## Lattice parameter a, band gap and density of crystals of space group F-43m that contain hydrogen

The lattice parameter a, band gap and density listed here for 7 crystals of space group F-43m that contain hydrogen are calculated values. We obtained them with PBE in SIESTA.

```
crystal   a (Å)  band gap (eV)  density (g/cm³)
NaLiSiH6  7.122           1.43             1.18
SrMgFeH6  7.008           1.47             3.35
BaSrFeH6  7.690           1.10             4.19
BaGaCuH6  7.557           0.00             4.26
BaInCuH6  7.806           0.00             4.49
BaZnFeH6  7.259           1.31             4.60
BaCdFeH6  7.380           1.53             5.15
```

Across the table, a larger band gap tends to go with a smaller lattice parameter a. Compare BaCdFeH6 with NaLiSiH6. Although BaCdFeH6 has the larger band gap (1.53 eV, against 1.43 eV), its lattice parameter a of 7.380 Å is larger than the 7.122 Å of NaLiSiH6. If you separate the 4 crystals that contain iron from the others, their mean band gap is 1.35 eV, against 0.48 eV for the remainder.

PBE usually gives volumes slightly larger than measured ones, and so densities that are slightly too low.